For 10 films that contain titanium, the work function and density of states near the Fermi level were calculated with PBEsol, using SIESTA 5.4.2. The values are given in the table below. The structures used here were obtained beforehand by relaxation with PBE.

| crystal | crystal structure | film | work function (eV) | DOS within 0.2 eV of the Fermi level (states/eV per atom) |
|---|---|---|---|---|
| TiMo(010) | Cmmm | 11.7 Å | 4.17 | 1.2 |
| TiTaN(100) | Cmmm | 3.5 Å | 3.21 | 0.8 |
| TiCuGe(100) | Cmcm | 7.5 Å | 3.92 | 0.8 |
| TiRu(110) | CsCl type | 10.9 Å | 4.20 | 0.7 |
| TiTaSi4(110) | F222 | 6.3 Å | 4.05 | 0.7 |
| HfTiN2(100) | P4/nmm | 6.3 Å | 3.05 | 0.5 |
| HfTiSi2(010) | P2_1/m | 5.6 Å | 3.80 | 0.5 |
| Ti2NbN3(001) | I4/mmm | 12.9 Å | 3.14 | 0.5 |
| HfTi4N5(001) | I4/m | 4.3 Å | 2.39 | 0.4 |
| HfTiCN(11-20) | R3m | 7.9 Å | 3.12 | 0.3 |

- The lowest density of states near the Fermi level is obtained for HfTiCN(11-20), with 0.3 states/eV per atom, and the highest for TiMo(010), with 1.2 states/eV per atom.
- For most entries, a higher density of states near the Fermi level is accompanied by a larger work function.
- This does not hold for TiTaN(100) and TiRu(110). The density of states near the Fermi level of TiTaN(100) is higher (0.8 states/eV per atom against 0.7 states/eV per atom), but its work function is smaller (3.21 eV against 4.20 eV).
- For the 4 crystals that contain hafnium, the mean density of states near the Fermi level is 0.4 states/eV per atom. For the remaining crystals it is 0.8 states/eV per atom.